Crystals that contain germanium: Young's modulus, Debye temperature, longitudinal speed of sound and formation energy

We calculated Young's modulus, Debye temperature, longitudinal speed of sound and formation energy for 6 crystals that contain germanium. The method was PBE. The program was CP2K. The results are listed below.

```
crystal     structure  Young's modulus (GPa)  elastic Debye temperature (K)  longitudinal speed of sound (km/s)  formation energy (eV/atom)
Ge3Sn3Pb4        Imm2                  41.13                          157.2                                2.87                        0.17
Cd2SiGeAs4        I-4                  72.88                          267.0                                4.30                       -0.12
ZrTaGe2          R-3m                 152.59                          316.7                                4.81                       -0.35
Ge2SeS           R-3m                 112.48                          364.3                                5.00                       -0.24
SiGe9            Imm2                 112.16                          358.0                                5.09                        0.01
SiGeO4          I-4m2                 264.99                          736.6                                8.43                       -1.93
```

The formation energies mostly run against the Young's moduli. A crystal with a higher Young's modulus usually has a lower formation energy. SiGe9 and Cd2SiGeAs4 run against this tendency. The Young's modulus of SiGe9 is higher, at 112.16 GPa against 72.88 GPa. Yet its formation energy is higher, at 0.01 eV/atom against -0.12 eV/atom. The formation energy ranges from -1.93 eV/atom for SiGeO4 to 0.17 eV/atom for Ge3Sn3Pb4.